The following table gives calculated band gap, electron affinity, surface energy and mean nearest-neighbour distance for 16 films with (100) faces. The calculations used PBE and were carried out in GPAW 26.7.0.

```json
[
  {"crystal": "ZrO2(100)", "crystal structure": "Pca2_1", "film": "8.0 Å", "band gap (eV)": 3.7, "electron affinity (eV)": 3.434, "surface energy (J/m²)": 1.078, "mean nearest-neighbour distance (Å)": 2.0108},
  {"crystal": "HfO2(100)", "crystal structure": "P4_2/mnm", "film": "12.1 Å", "band gap (eV)": 4.0, "electron affinity (eV)": 3.755, "surface energy (J/m²)": 1.246, "mean nearest-neighbour distance (Å)": 2.0423},
  {"crystal": "Na2HgO2(100)", "crystal structure": "I4/mmm", "film": "6.9 Å", "band gap (eV)": 0.9, "electron affinity (eV)": 2.257, "surface energy (J/m²)": 0.499, "mean nearest-neighbour distance (Å)": 2.0727},
  {"crystal": "ScAlN2(100)", "crystal structure": "C2/m", "film": "19.7 Å", "band gap (eV)": 1.0, "electron affinity (eV)": 3.021, "surface energy (J/m²)": 1.036, "mean nearest-neighbour distance (Å)": 2.0927},
  {"crystal": "Ga2SeS2(100)", "crystal structure": "Imm2", "film": "5.6 Å", "band gap (eV)": 1.7, "electron affinity (eV)": 4.214, "surface energy (J/m²)": 0.358, "mean nearest-neighbour distance (Å)": 2.2684},
  {"crystal": "CaPbO2(100)", "crystal structure": "Pmma", "film": "7.4 Å", "band gap (eV)": 1.4, "electron affinity (eV)": 1.807, "surface energy (J/m²)": 0.345, "mean nearest-neighbour distance (Å)": 2.2760},
  {"crystal": "Li3PSe4(100)", "crystal structure": "I-42m", "film": "11.9 Å", "band gap (eV)": 1.4, "electron affinity (eV)": 3.894, "surface energy (J/m²)": 0.333, "mean nearest-neighbour distance (Å)": 2.3317},
  {"crystal": "AlGa2As3(100)", "crystal structure": "I-4m2", "film": "8.1 Å", "band gap (eV)": 1.1, "electron affinity (eV)": 3.983, "surface energy (J/m²)": 0.611, "mean nearest-neighbour distance (Å)": 2.4725},
  {"crystal": "K2S3(100)", "crystal structure": "Cmc2_1", "film": "7.3 Å", "band gap (eV)": 1.6, "electron affinity (eV)": 2.991, "surface energy (J/m²)": 0.212, "mean nearest-neighbour distance (Å)": 2.5120},
  {"crystal": "TeSe(100)", "crystal structure": "C2", "film": "16.5 Å", "band gap (eV)": 0.6, "electron affinity (eV)": 4.686, "surface energy (J/m²)": 0.347, "mean nearest-neighbour distance (Å)": 2.5605},
  {"crystal": "In5AsP4(100)", "crystal structure": "Imm2", "film": "8.5 Å", "band gap (eV)": 1.1, "electron affinity (eV)": 4.027, "surface energy (J/m²)": 0.555, "mean nearest-neighbour distance (Å)": 2.5615},
  {"crystal": "TiBrCl(100)", "crystal structure": "P4/nmm", "film": "4.6 Å", "band gap (eV)": 0.3, "electron affinity (eV)": 3.230, "surface energy (J/m²)": 0.135, "mean nearest-neighbour distance (Å)": 2.5734},
  {"crystal": "Na3Ag2Cl5(100)", "crystal structure": "C2/m", "film": "22.9 Å", "band gap (eV)": 2.4, "electron affinity (eV)": 4.297, "surface energy (J/m²)": 0.372, "mean nearest-neighbour distance (Å)": 2.7092},
  {"crystal": "BaLi2Si(100)", "crystal structure": "Pmmn", "film": "4.7 Å", "band gap (eV)": 0.1, "electron affinity (eV)": 2.274, "surface energy (J/m²)": 0.478, "mean nearest-neighbour distance (Å)": 2.7299},
  {"crystal": "SrBr2(100)", "crystal structure": "Pnma", "film": "17.3 Å", "band gap (eV)": 4.4, "electron affinity (eV)": 2.343, "surface energy (J/m²)": 0.102, "mean nearest-neighbour distance (Å)": 3.1072},
  {"crystal": "SrI2(100)", "crystal structure": "Pnma", "film": "18.9 Å", "band gap (eV)": 3.9, "electron affinity (eV)": 2.421, "surface energy (J/m²)": 0.066, "mean nearest-neighbour distance (Å)": 3.3452}
]
```

The largest electron affinity in the table belongs to TeSe(100), and the smallest electron affinity belongs to CaPbO2(100). Knowing the electron affinity of a crystal in this set does not tell you much about its surface energy. The 3 crystals that contain selenium have a mean electron affinity of 4.265 eV. The others average 3.065 eV.